### Numerical experiment: ionisation energy, electron affinity and band gap of films that contain arsenic

For each of 15 films that contain arsenic, the ionisation energy, electron affinity and band gap were calculated with PBE in PySCF 2.15.1 and entered in the table below. No relaxation was performed at this stage. The structures had already been relaxed with PBEsol.

```
crystal            crystal structure                    film  ionisation energy (eV)  electron affinity (eV)  band gap (eV)
K2HgAs(10-10)               P6_3/mmc                   9.0 Å                   2.339                     2.2          0.185
In3As2P(11-20)                  P3m1                   6.4 Å                   4.914                     4.4          0.471
CdAs(010)                       Pbca                  11.7 Å                   4.587                     4.1          0.482
Ba2CdAs2(100)                 Cmc2_1                   9.1 Å                   3.389                     2.8          0.547
In2SbAs(110)                       –  9 Å, Sb at the surface                   4.454                     3.8          0.651
Al6SbAs2P3(100)                   C2                  12.0 Å                   5.392                     4.5          0.879
ScAlAsP(100)                  Pmn2_1                   6.1 Å                   4.847                     4.0          0.887
InAs(110)                zinc blende                   8.6 Å                   4.777                     3.9          0.902
In5As4P(11-20)                   R3m                   8.6 Å                   4.868                     3.9          0.977
Al3In2As5(100)                 I-4m2                   8.3 Å                   4.998                     4.0          1.034
AlInAs2(11-20)                   R3m                   8.3 Å                   5.060                     3.9          1.208
Al5Sb3As2(100)                 I-4m2                   4.2 Å                   5.034                     3.7          1.317
B6As(0001)                      R-3m                   7.9 Å                   5.488                     4.2          1.318
AlIn2Sb2As(11-20)               P3m1                   4.4 Å                   4.948                     3.5          1.399
AlIn4AsP4(11-20)                 R3m                   4.1 Å                   5.602                     3.7          1.859
```

- Of the crystals in the table, AlIn4AsP4(11-20) has the highest ionisation energy, at 5.602 eV, and K2HgAs(10-10) the lowest, at 2.339 eV.
- The band gap and the ionisation energy broadly go together: crystals whose band gap is larger mostly have a higher ionisation energy.
- A departure from this is found for AlIn2Sb2As(11-20) and Al6SbAs2P3(100). Although the band gap of AlIn2Sb2As(11-20) is larger (1.399 eV versus 0.879 eV), its ionisation energy is lower (4.948 eV versus 5.392 eV).
- A further exception is In2SbAs(110): its band gap of 0.651 eV is larger than the 0.471 eV of In3As2P(11-20), yet its ionisation energy of 4.454 eV is lower than the 4.914 eV of In3As2P(11-20).
- For the 7 crystals that contain aluminium, the mean ionisation energy comes to 5.126 eV. The remaining crystals average 4.352 eV.